## Comparison of crystals of space group I4/mmm that contain iridium by formation energy, lattice parameter a and density of states near the Fermi level

Calculated values of formation energy, lattice parameter a and density of states near the Fermi level for 6 crystals of space group I4/mmm that contain iridium are collected in the table. All calculations used PBE and were run in SIESTA.

| crystal | formation energy (eV/atom) | a (Å) | DOS within 0.2 eV of the Fermi level (states/eV per atom) |
|---|---|---|---|
| Al6Ir | -0.2743 | 2.86 | 0.343 |
| Co2IrSi6 | -0.4331 | 3.84 | 0.369 |
| Sr2IrO4 | -2.1372 | 3.94 | 0.546 |
| Sr2IrS2O2 | -1.7104 | 4.11 | 0.608 |
| Co2Ir2Ru | 0.0240 | 2.69 | 1.137 |
| NiCuIr2 | 0.1580 | 3.81 | 1.444 |

At the top of the lattice parameter a scale stands Sr2IrS2O2 with 4.11 Å, at the bottom Co2Ir2Ru with 2.69 Å. The formation energy broadly decreases as the lattice parameter a increases across the table. The trend does not hold for Sr2IrS2O2 relative to Sr2IrO4. The lattice parameter a is larger for Sr2IrS2O2 (4.11 Å) than for Sr2IrO4 (3.94 Å), while the formation energy is higher for Sr2IrS2O2 (-1.7104 eV/atom) than for Sr2IrO4 (-2.1372 eV/atom).